# Effective hole masses in a set of crystals of space group R3m

The table lists the effective hole masses of 11 crystals of space group R3m, calculated with r2SCAN+rVV10 in VASP. The crystal structures had been relaxed with rev-vdW-DF2 before these calculations. The column for mean atomic mass follows from the formula of each crystal and does not depend on the calculations.

```
crystal      mean atomic mass (u)  hole mass (mₑ)
GeBi2Te2Se2                129.10           0.850
Bi2SeO2                    105.79           0.700
Ge2Bi2Te4S                 122.85           0.564
Ge2Sb2Te4S                 103.47           0.537
YbGePI                     100.89           0.533
B2SeC                       28.15           0.345
GeBiSbSe4                  102.75           0.265
GeSb2Te2S2                  90.78           0.238
ScGeBiTe4                  119.57           0.200
GeSb2Se4                    90.29           0.149
GeSe                        75.80           0.138
```

Among these crystals, the effective hole mass is largest for GeBi2Te2Se2 (0.850 mₑ) and smallest for GeSe (0.138 mₑ). The effective hole mass and the mean atomic mass tend to rise together: a larger effective hole mass usually goes with a higher mean atomic mass. The tendency does not hold for YbGePI and ScGeBiTe4. Although the effective hole mass of YbGePI is larger (0.533 mₑ against 0.200 mₑ), its mean atomic mass is lower (100.89 u against 119.57 u). The comparison of B2SeC and GeSb2Te2S2 gives one more exception. For B2SeC, the effective hole mass is 0.345 mₑ and the mean atomic mass is 28.15 u, while for GeSb2Te2S2 they are 0.238 mₑ and 90.78 u, so here the larger effective hole mass comes with a mean atomic mass that is lower.